## Transverse speed of sound and Young's modulus of crystals of three elements

Listed here are 13 crystals of three elements with their transverse speed of sound and Young's modulus, all calculated at the MACE-MPA-0 level using MACE.

```
crystal   structure  transverse speed of sound (km/s)  Young's modulus (GPa)
GaBiTe3        C2/m                              1.19                  26.71
MnCdTe2        R-3m                              1.69                  49.35
MgCu5O6        P3m1                              1.90                  53.73
ZnCoTe2      P4/mmm                              1.95                  73.51
Co3CuAg2       P3m1                              2.28                 127.87
Zr4MnAl7       Amm2                              3.82                 175.95
Hf2BO          R-3m                              2.64                 214.65
HfTaSi         Ima2                              2.75                 240.33
Ta4Si3C       Pm-3m                              2.97                 257.26
Fe2CoNi9       Cmmm                              3.47                 270.71
SnSiO4         Pmmm                              4.48                 286.60
Ta2NbGe6       C222                              3.39                 288.46
Fe8Si7Ge         R3                              4.26                 299.09
```

Of these crystals, Fe8Si7Ge has the highest Young's modulus, at 299.09 GPa, whilst GaBiTe3 has the lowest Young's modulus, at 26.71 GPa. Crystals with a higher Young's modulus tend to have a higher transverse speed of sound as well.

The tendency does not hold for Ta4Si3C against Zr4MnAl7: the Young's modulus is higher for Ta4Si3C (257.26 GPa against 175.95 GPa), whereas its transverse speed of sound is lower (2.97 km/s against 3.82 km/s). Splitting the table, the 3 crystals that contain tellurium give a mean Young's modulus of 49.86 GPa, the remainder 221.47 GPa.